For 8 crystals of space group Pmm2, the table gives the minimum optical phonon frequency, lattice parameter a and band gap. These are calculated values, obtained with r2SCAN in GPAW.

```
crystal,min. optical phonon at Γ (cm⁻¹),a (Å),band gap (eV)
MgHgTeSe,27,4.4859,0.890
MgCdTeSe,50,4.4512,1.704
BaPbPBr,-37,4.2691,0.345
MgZnTeSe,63,4.2395,1.832
AlInAsP,85,4.0718,1.510
TaNb3Bi2As2,47,3.6050,0.000
CdGeCS,98,3.3605,0.163
ZnGeCS,136,3.3419,0.555
```

If we compare two crystals, the one with the higher minimum optical phonon frequency will in most cases have the smaller lattice parameter a. MgZnTeSe and TaNb3Bi2As2 go against the tendency. Although the minimum optical phonon frequency of MgZnTeSe is higher (63 cm⁻¹ versus 47 cm⁻¹), its lattice parameter a is larger than that of TaNb3Bi2As2 (4.2395 Å versus 3.6050 Å).

Negative entries in this phonon table should not be read as ordinary frequencies. They mark imaginary frequencies, and an imaginary frequency tells us that the structure is not stable in the form given.